Below are electron affinity, minimum direct gap, ionisation energy and mean nearest-neighbour distance for 12 single layers. The values were computed with r2SCAN+SOC, using the unnamed code.

<table>
<tr><th>crystal</th><th>electron affinity (eV)</th><th>minimum direct gap (eV)</th><th>ionisation energy (eV)</th><th>mean nearest-neighbour distance (Å)</th></tr>
<tr><td>SiF4</td><td>2.90</td><td>8.643</td><td>11.2</td><td>1.657</td></tr>
<tr><td>GeF4</td><td>5.54</td><td>5.996</td><td>11.2</td><td>1.768</td></tr>
<tr><td>PbF4</td><td>7.51</td><td>3.695</td><td>11.0</td><td>2.034</td></tr>
<tr><td>Cu2SO4</td><td>3.03</td><td>2.699</td><td>5.4</td><td>1.586</td></tr>
<tr><td>Au2SO4</td><td>3.87</td><td>2.407</td><td>5.9</td><td>1.645</td></tr>
<tr><td>ZrS2</td><td>5.23</td><td>1.990</td><td>6.8</td><td>2.570</td></tr>
<tr><td>WO2</td><td>5.06</td><td>1.939</td><td>6.6</td><td>2.035</td></tr>
<tr><td>WS2</td><td>4.05</td><td>1.663</td><td>5.7</td><td>2.409</td></tr>
<tr><td>ZrPtSnSe6</td><td>5.05</td><td>1.280</td><td>5.9</td><td>2.574</td></tr>
<tr><td>ZrHfSnSe6</td><td>5.71</td><td>0.828</td><td>6.0</td><td>2.690</td></tr>
<tr><td>WTe2</td><td>3.77</td><td>0.789</td><td>4.6</td><td>2.728</td></tr>
<tr><td>TaRhS4</td><td>5.47</td><td>0.726</td><td>6.2</td><td>2.375</td></tr>
</table>

Mean nearest-neighbour distance and minimum direct gap tend to move in opposite directions: where mean nearest-neighbour distance is larger, minimum direct gap is mostly smaller. ZrPtSnSe6 and TaRhS4 depart from this. The mean nearest-neighbour distance of ZrPtSnSe6 is larger (2.574 Å against 2.375 Å), but its minimum direct gap is larger (1.280 eV against 0.726 eV). Likewise, SiF4 has a larger mean nearest-neighbour distance than Cu2SO4 (1.657 Å against 1.586 Å) and still a larger minimum direct gap (8.643 eV against 2.699 eV).